### Computed densities of states near the Fermi level for crystals of space group Pmm2

Calculated values of the densities of states near the Fermi level are reported for 9 crystals of space group Pmm2. FLEUR was used throughout, with PBE as the method. The crystal structures had been relaxed beforehand with PBEsol. The mean atomic mass is included for reference and is derived from the chemical formula rather than from the calculations.

| crystal | DOS within 0.2 eV of the Fermi level (states/eV per atom) | mean atomic mass (u) |
|---|---|---|
| FeCo2Ni4Au | 0.986 | 76 |
| Mg2ScTa | 0.966 | 69 |
| ScTaGa2 | 0.704 | 91 |
| Ni2AgSn | 0.592 | 86 |
| AlInSbP | 0.365 | 74 |
| TaW2MoC4 | 0.357 | 87 |
| HfTi3C2N2 | 0.274 | 47 |
| Cu3Au3Sn2 | 0.262 | 127 |
| NbMoCN | 0.149 | 54 |

Among the crystals considered, FeCo2Ni4Au has the highest density of states near the Fermi level, at 0.986 states/eV per atom, while the lowest density of states near the Fermi level, 0.149 states/eV per atom, is obtained for NbMoCN. When the mean atomic mass is compared with the density of states near the Fermi level, no clear pattern emerges. The 3 crystals that contain carbon have a mean density of states near the Fermi level of 0.260 states/eV per atom, compared with 0.646 states/eV per atom for the others.